## Calculated maximum atomic spin moment and gap between filled and empty levels for point defects in crystals that contain germanium

The maximum atomic spin moment and gap between filled and empty levels of 9 point defects in crystals that contain germanium were computed in VASP at the r2SCAN level and are listed here. All calculations use structures previously relaxed with PBEsol.

\begin{tabular}{lrrrr}
\hline
crystal & crystal structure & defect & max. spin moment of an atom (μB) & gap between filled and empty levels (eV) \\
\hline
Li4GeO4 & Cmcm & Ge vacancy, cell of 35 atoms & 0.79 & 0.159 \\
Si2GeN4 & P2\_1/m & 25\% Sb & 0.30 & 0.051 \\
Si2GeO6 & C2 & In-doped, cell of 36 atoms & 0.14 & 0.000 \\
Si3Ge3N8 & R3 & C-doped, cell of 28 atoms & 0.38 & 1.627 \\
Mg2GeSnN4 & Pc & 12.5\% Cu & 0.55 & 0.293 \\
GeO2 & rutile & 25\% Fe & 1.72 & 0.431 \\
Ge3Sn3N8 & R3 & C-doped, cell of 28 atoms & 0.41 & 0.973 \\
MgGeN2 & P3m1 & Ga-doped, cell of 36 atoms & 0.27 & 0.000 \\
Zr3GeO8 & I-42m & Y-doped, cell of 24 atoms & 0.10 & 0.000 \\
\hline
\end{tabular}

In most pairs, the crystal with the larger maximum atomic spin moment also has the larger gap between filled and empty levels. Compare the Ge vacancy in Li4GeO4 with C-doped Si3Ge3N8: the maximum atomic spin moment is 0.79 μB against 0.38 μB, while the gap between filled and empty levels is 0.159 eV against 1.627 eV, so the Ge vacancy in Li4GeO4 has the smaller gap between filled and empty levels despite the larger maximum atomic spin moment.